## Crystals of space group I4/mmm that contain oxygen: formation energy, volume per atom, density of states near the Fermi level and band gap

This entry records calculated formation energy, volume per atom, density of states near the Fermi level and band gap for 7 crystals of space group I4/mmm that contain oxygen. All values were obtained with PBE as implemented in GPAW.

| crystal | formation energy (eV/atom) | volume per atom (Å³) | DOS within 0.2 eV of the Fermi level (states/eV per atom) | band gap (eV) |
|---|---|---|---|---|
| Ag2HgO2 | -0.040 | 16.649 | 0.3 | 0.000 |
| CsO2 | -0.794 | 24.399 | 2.2 | 0.000 |
| In2TeO2 | -0.856 | 18.189 | 0.2 | 0.000 |
| Bi2TeO2 | -0.874 | 20.758 | 0.0 | 0.000 |
| Al2TeO2 | -1.624 | 14.278 | 0.3 | 0.000 |
| V2O5 | -2.034 | 15.717 | 0.3 | 0.000 |
| Sr2VO4 | -2.720 | 13.444 | 0.3 | 0.000 |

The volume per atom ranges from 13.444 Å³ for Sr2VO4 to 24.399 Å³ for CsO2. Crystals with a higher formation energy tend to have a larger volume per atom as well. The tendency does not hold for Ag2HgO2 and Bi2TeO2. Although the formation energy of Ag2HgO2 is higher (-0.040 eV/atom, compared with -0.874 eV/atom), its volume per atom of 16.649 Å³ is smaller than the 20.758 Å³ of Bi2TeO2.